# Crystals of space group P-62m that contain nitrogen: density of states near the Fermi level and mean nearest-neighbour distance

For 6 crystals of space group P-62m that contain nitrogen we give the density of states near the Fermi level and mean nearest-neighbour distance. All values were computed with PBE using CP2K 2026.2.

```
crystal	DOS within 0.2 eV of the Fermi level (states/eV per atom)	mean nearest-neighbour distance (Å)
Re3S3N2	0.65	2.250
Ta2WN3	0.49	2.058
Ta2CrN3	0.26	2.001
Ta2VN3	0.20	2.010
Ta2NbN3	0.13	2.099
TaN	0.10	2.084
```

Across this table, the mean nearest-neighbour distance gives no clear guide to the density of states near the Fermi level. At 2.250 Å, the mean nearest-neighbour distance of Re3S3N2 is the largest in the table. That of Ta2CrN3, 2.001 Å, is the smallest.